Here we look at 8 crystals of space group P-31m. For each one, the mean nearest-neighbour distance, elastic constant C11, elastic constant C33 and lattice parameter c were computed with rVV10, using the unnamed plane-wave code, and the results are collected in the table.

```json
[
  {"crystal": "AlSnTe3", "mean nearest-neighbour distance (Å)": 2.83, "C11 (GPa)": 72.3, "C33 (GPa)": 31, "c (Å)": 7.30},
  {"crystal": "InGeTe3", "mean nearest-neighbour distance (Å)": 2.69, "C11 (GPa)": 64.3, "C33 (GPa)": 31, "c (Å)": 7.16},
  {"crystal": "GaGeTe3", "mean nearest-neighbour distance (Å)": 2.66, "C11 (GPa)": 65.2, "C33 (GPa)": 31, "c (Å)": 7.09},
  {"crystal": "AlGeTe3", "mean nearest-neighbour distance (Å)": 2.65, "C11 (GPa)": 82.8, "C33 (GPa)": 32, "c (Å)": 7.15},
  {"crystal": "HfTi2Se6", "mean nearest-neighbour distance (Å)": 2.61, "C11 (GPa)": 108.2, "C33 (GPa)": 43, "c (Å)": 6.11},
  {"crystal": "ScSiTe3", "mean nearest-neighbour distance (Å)": 2.59, "C11 (GPa)": 74.9, "C33 (GPa)": 34, "c (Å)": 7.13},
  {"crystal": "ScSiSe3", "mean nearest-neighbour distance (Å)": 2.40, "C11 (GPa)": 97.9, "C33 (GPa)": 37, "c (Å)": 6.67},
  {"crystal": "ScSiS3", "mean nearest-neighbour distance (Å)": 2.26, "C11 (GPa)": 117.6, "C33 (GPa)": 38, "c (Å)": 6.39}
]
```

In this table, elastic constant C11 and elastic constant C33 tend to move in the same direction, with a higher elastic constant C11 in most cases pairing with a higher elastic constant C33. AlGeTe3 and ScSiTe3 run against this tendency. AlGeTe3 has the higher elastic constant C11 of the two (82.8 GPa and 74.9 GPa), while its elastic constant C33 is lower (32 GPa and 34 GPa). If we take only the crystals that contain tellurium, there are 5 of them, and their mean elastic constant C33 is 32 GPa. The remaining ones come to 39 GPa.